For 13 crystals that contain selenium I computed the density and volume per atom with PET-MAD-S 1.6 in UPET. The table gives the results. The mean atomic mass is taken from the formula and is not an output of the calculations.

| crystal | density (g/cm³) | volume per atom (Å³) | mean atomic mass (u) |
|---|---|---|---|
| Sn2Te3Se (Pm) | 5.93 | 32.65 | 116.5 |
| Pb4TeSe3 (C2/m) | 8.00 | 30.98 | 149.2 |
| HgSn2Te2Se (P-3m1) | 7.27 | 29.38 | 128.7 |
| In2CdSe4 (Aem2) | 5.32 | 29.32 | 94.0 |
| Li2GePbSe4 (I-4) | 4.54 | 27.90 | 76.2 |
| Cd2SeS (R3m) | 5.16 | 27.04 | 84.0 |
| HgPbSe2 (P4/mmm) | 8.76 | 26.80 | 141.4 |
| Cd3TeSe2 (Immm) | 6.97 | 24.72 | 103.8 |
| Zn2GaAgSe4 (I-42m) | 5.45 | 23.76 | 78.0 |
| Ge3Se2S (Immm) | 5.23 | 21.59 | 68.0 |
| ZnHgSe2 (R-3m) | 8.28 | 21.24 | 106.0 |
| Zn5Se2S3 (Cm) | 4.64 | 20.80 | 58.1 |
| V2SeS (C2/m) | 6.09 | 14.52 | 53.2 |

The largest volume per atom I found is that of Sn2Te3Se (32.65 Å³). The smallest volume per atom is that of V2SeS (14.52 Å³). The mean atomic mass and the volume per atom tend to go together: a higher mean atomic mass mostly comes with a larger volume per atom.

ZnHgSe2 and Li2GePbSe4 go against this. ZnHgSe2 has the higher mean atomic mass of the two (106.0 u against 76.2 u), but its volume per atom of 21.24 Å³ is smaller than the 27.90 Å³ of Li2GePbSe4. The mean volume per atom is 20.99 Å³ for the 4 crystals that contain sulfur and 27.42 Å³ for the remaining ones.